## Density and mean nearest-neighbour distance in a set of crystals of space group P2/m

The table covers 13 crystals of space group P2/m. Its columns give the density and mean nearest-neighbour distance, computed with PBE+D3(BJ) in the unnamed code. Mean atomic mass comes from the chemical formula alone. No calculation was needed for it.

| crystal | density (g/cm³) | mean atomic mass (u) | mean nearest-neighbour distance (Å) |
|---|---|---|---|
| Sc2PBrCl2 | 2.755 | 45.3 | 2.4822 |
| NbSnS4 | 4.454 | 56.6 | 2.4939 |
| FeCoO4 | 4.780 | 29.8 | 1.8704 |
| ZrHf2TiS8 | 4.989 | 62.7 | 2.4966 |
| NbSnSe4 | 6.121 | 87.9 | 2.6236 |
| TiSnTe4 | 6.535 | 112.8 | 2.7932 |
| ZrTiTe4 | 6.705 | 108.2 | 2.7920 |
| VSnTe4 | 6.832 | 113.3 | 2.7336 |
| NbSnTe4 | 6.912 | 120.3 | 2.8211 |
| BiSbTe3 | 7.263 | 142.7 | 3.0520 |
| TaSnTe4 | 7.662 | 135.0 | 2.8185 |
| VPtSe4 | 7.759 | 93.7 | 2.5048 |
| TaSeS | 7.951 | 97.3 | 2.5080 |

On the whole, a crystal with a higher density also has a higher mean atomic mass. This is a tendency, not a law. VPtSe4 and VSnTe4 break the pattern. With 7.759 g/cm³ against 6.832 g/cm³, VPtSe4 has the higher density. Its mean atomic mass of 93.7 u is lower than the 113.3 u of VSnTe4.

Why is VSnTe4 less dense than VPtSe4, despite heavier atoms? Each atom takes up 27.5 Å³, against 20.0 Å³. The extra room outweighs the extra mass. Density is mass per atom divided by volume per atom. Another counter-example is TaSeS compared with NbSnTe4. The higher density belongs to TaSeS, with 7.951 g/cm³ against 6.912 g/cm³. Even so, TaSeS has a mean atomic mass of 97.3 u, which is lower than the 120.3 u of NbSnTe4. NbSnTe4 has the heavier atoms, yet it is the less dense of the two. The reason is space. Its volume per atom is 28.9 Å³, against 20.3 Å³ for TaSeS. Density is mean atomic mass over volume per atom, so this settles it.